For 14 point defects in crystals that contain nitrogen, we calculated the maximum gap near the Fermi level and change in volume per atom with PBEsol in the unnamed code, and the results are listed in the table.

```
crystal       crystal structure                                            defect  max. gap near the Fermi level (eV)  change in volume (%)
Sc4Al2GaInN8               P2/m                        Si-doped, cell of 32 atoms                               0.446                 0.544
YScN2                      C2/m                        Cd-doped, cell of 32 atoms                               0.498                -0.531
Mg3N2                  P6_3/mmc                         C-doped, cell of 70 atoms                               0.678                 0.691
Ag3SeNO3                    R3c                         P-doped, cell of 32 atoms                               0.684                -2.468
Ge3N4                    P6_3/m                                          4.17% Ni                               0.792                 0.290
ScInN2                     R-3m  25% Ti, +1.6% biaxial strain in the (0001) plane                               0.794                -1.689
GaN                    wurtzite                        Fe-doped, cell of 48 atoms                               1.077                 0.069
Al2GaN3                    P3m1                                           16.7% C                               1.453                 2.840
ScGaInN3                   P3m1                                            3.7% O                               1.630                 0.469
LiGe2N3                  Cmc2_1                        Sb-doped, cell of 36 atoms                               1.928                 2.853
Si3N4                    P6_3/m                        Nb-doped, cell of 42 atoms                               2.171                 2.274
MgGa2SiN4                 I-42m                        Cd-doped, cell of 40 atoms                               2.406                 1.825
Zn2PN3                   Cmc2_1                        Ge-doped, cell of 36 atoms                               2.497                 1.830
CuBC4N4                   P-43m                        As-doped, cell of 40 atoms                               2.703                 3.464
```

You will see that change in volume per atom and maximum gap near the Fermi level tend to rise together: where the change in volume per atom is larger, the maximum gap near the Fermi level is mostly larger as well. Si-doped Sc4Al2GaInN8 and ScInN2 with 25% Ti run against this: Si-doped Sc4Al2GaInN8 has the larger change in volume per atom (0.544 % against -1.689 %), yet its maximum gap near the Fermi level is smaller (0.446 eV against 0.794 eV). The largest change in volume per atom in the table belongs to As-doped CuBC4N4, at 3.464 %, and the smallest to P-doped Ag3SeNO3, at -2.468 %.